The table below lists the mean nearest-neighbour distance and band gap of 7 crystals with the rock-salt structure that contain selenium, calculated with vdW-DF-C09 in SIESTA 5.4.2.

| crystal | mean nearest-neighbour distance (Å) | band gap (eV) |
|---|---|---|
| BiSe | 3.0676 | 0.000 |
| ScSe | 2.7131 | 0.000 |
| GaSe | 2.7525 | 0.000 |
| CdSe | 2.8264 | 0.000 |
| PbSe | 3.0742 | 0.398 |
| CaSe | 2.9367 | 2.137 |
| BaSe | 3.2832 | 2.222 |

As a rule, though not without exceptions, a larger band gap is accompanied by a larger mean nearest-neighbour distance. A counterexample is provided by CaSe and BiSe. The former has the larger band gap, 2.137 eV as opposed to 0.000 eV, but the smaller mean nearest-neighbour distance, 2.9367 Å as opposed to 3.0676 Å. The mean nearest-neighbour distance ranges from 2.7131 Å for ScSe to 3.2832 Å for BaSe.